### The mean nearest-neighbour distance, shear modulus and transverse speed of sound of crystals that contain tungsten

Calculations with CHGNet 0.3.0 in the chgnet package provide the mean nearest-neighbour distance, shear modulus and transverse speed of sound of 20 crystals that contain tungsten, which are set out in the table below.

```json
[
  {"crystal": "Hf3WO8 (P1)", "mean nearest-neighbour distance (Å)": 2.075, "shear modulus (GPa)": 53, "transverse speed of sound (km/s)": 2.31},
  {"crystal": "TaW2O8 (Cmmm)", "mean nearest-neighbour distance (Å)": 1.965, "shear modulus (GPa)": 99, "transverse speed of sound (km/s)": 3.43},
  {"crystal": "Al3WMo2O12 (C2/m)", "mean nearest-neighbour distance (Å)": 1.937, "shear modulus (GPa)": 65, "transverse speed of sound (km/s)": 3.38},
  {"crystal": "HfWSi2O8 (Pm)", "mean nearest-neighbour distance (Å)": 1.883, "shear modulus (GPa)": 78, "transverse speed of sound (km/s)": 3.24},
  {"crystal": "ZrWO4 (P2/c)", "mean nearest-neighbour distance (Å)": 2.066, "shear modulus (GPa)": 24, "transverse speed of sound (km/s)": 1.94},
  {"crystal": "WN (WC type)", "mean nearest-neighbour distance (Å)": 2.209, "shear modulus (GPa)": 72, "transverse speed of sound (km/s)": 2.14},
  {"crystal": "WO3 (P4/nmm)", "mean nearest-neighbour distance (Å)": 1.883, "shear modulus (GPa)": 80, "transverse speed of sound (km/s)": 3.47},
  {"crystal": "GaInCu2W4O16 (C2)", "mean nearest-neighbour distance (Å)": 1.921, "shear modulus (GPa)": 34, "transverse speed of sound (km/s)": 2.10},
  {"crystal": "WMo3O12 (Im-3m)", "mean nearest-neighbour distance (Å)": 1.924, "shear modulus (GPa)": 99, "transverse speed of sound (km/s)": 4.53},
  {"crystal": "TaWO5 (Amm2)", "mean nearest-neighbour distance (Å)": 1.933, "shear modulus (GPa)": 49, "transverse speed of sound (km/s)": 2.56},
  {"crystal": "W3Mo (P4/mmm)", "mean nearest-neighbour distance (Å)": 2.757, "shear modulus (GPa)": 58, "transverse speed of sound (km/s)": 1.86},
  {"crystal": "WSn3O8 (P2)", "mean nearest-neighbour distance (Å)": 2.022, "shear modulus (GPa)": 31, "transverse speed of sound (km/s)": 2.10},
  {"crystal": "WGeO5 (Pmma)", "mean nearest-neighbour distance (Å)": 1.905, "shear modulus (GPa)": 84, "transverse speed of sound (km/s)": 3.46},
  {"crystal": "NaTiAgWO6 (R3)", "mean nearest-neighbour distance (Å)": 1.990, "shear modulus (GPa)": 36, "transverse speed of sound (km/s)": 2.36},
  {"crystal": "WSi2 (P6_222)", "mean nearest-neighbour distance (Å)": 2.558, "shear modulus (GPa)": 19, "transverse speed of sound (km/s)": 1.39},
  {"crystal": "CrWO6 (Fm-3m)", "mean nearest-neighbour distance (Å)": 1.833, "shear modulus (GPa)": 63, "transverse speed of sound (km/s)": 3.48},
  {"crystal": "WSi3Pb3O12 (R3)", "mean nearest-neighbour distance (Å)": 1.795, "shear modulus (GPa)": 8, "transverse speed of sound (km/s)": 1.19},
  {"crystal": "TaW2 (Fmmm)", "mean nearest-neighbour distance (Å)": 2.744, "shear modulus (GPa)": 44, "transverse speed of sound (km/s)": 1.56},
  {"crystal": "NbW2 (Fmmm)", "mean nearest-neighbour distance (Å)": 2.748, "shear modulus (GPa)": 47, "transverse speed of sound (km/s)": 1.77},
  {"crystal": "ZrWSi2O8 (Pm)", "mean nearest-neighbour distance (Å)": 1.888, "shear modulus (GPa)": 76, "transverse speed of sound (km/s)": 3.51}
]
```

The highest transverse speed of sound in the table is found for WMo3O12, namely 4.53 km/s, and the lowest for WSi3Pb3O12, namely 1.19 km/s. The transverse speed of sound and the shear modulus broadly move together in this set, so that crystals with a higher transverse speed of sound mostly show a higher shear modulus as well. The comparison between NaTiAgWO6 and W3Mo does not fit this picture. The transverse speed of sound of NaTiAgWO6 is 2.36 km/s, higher than the 1.86 km/s of W3Mo, but the shear modulus of NaTiAgWO6 is lower, at 36 GPa compared with 58 GPa. The comparison of CrWO6 with HfWSi2O8 gives a further exception. Here the higher transverse speed of sound belongs to CrWO6 (3.48 km/s, against 3.24 km/s for HfWSi2O8), while the shear modulus of CrWO6, at 63 GPa, is lower than the 78 GPa found for HfWSi2O8. The mean transverse speed of sound is 2.87 km/s among the 15 crystals that contain oxygen and 1.74 km/s among those that do not.